Calculated effective hole mass and band gap for crystals that contain gallium

This table holds calculated values of effective hole mass and band gap for 11 crystals that contain gallium. The calculations used MS2 and were run in VASP. Before these calculations, all structures were relaxed with a different method, r2SCAN.

```
crystal       structure  hole mass (mₑ)  band gap (eV)
MgAl2Ga2CdO8       Imm2           2.211           3.05
Ga2BiSe4         P4/nnc           0.870           2.29
AlGa2In2P5           C2           0.259           1.77
AlGa2In2P5         C222           0.260           1.77
AlGa2As2P            Cm           0.219           1.72
AlGa2In2P5          R3m           0.267           1.34
AlGa2SbAs2           Cm           0.151           0.96
YScGaN3            C2/m           0.451           0.93
Ga2BAsP2          I-4m2           0.237           0.87
Al3Ga3Sb4As2         Cm           0.183           0.72
AlGaIn6N8            Cm           0.135           0.31
```

No crystal in the table exceeds the effective hole mass of MgAl2Ga2CdO8, and none falls below that of AlGaIn6N8. The table shows a tendency for the band gap to rise along with the effective hole mass. YScGaN3 and AlGa2In2P5 (C2) go against this tendency. YScGaN3 has the larger effective hole mass (0.451 mₑ against 0.259 mₑ), yet its band gap, 0.93 eV, is smaller than that of AlGa2In2P5 (C2), 1.77 eV.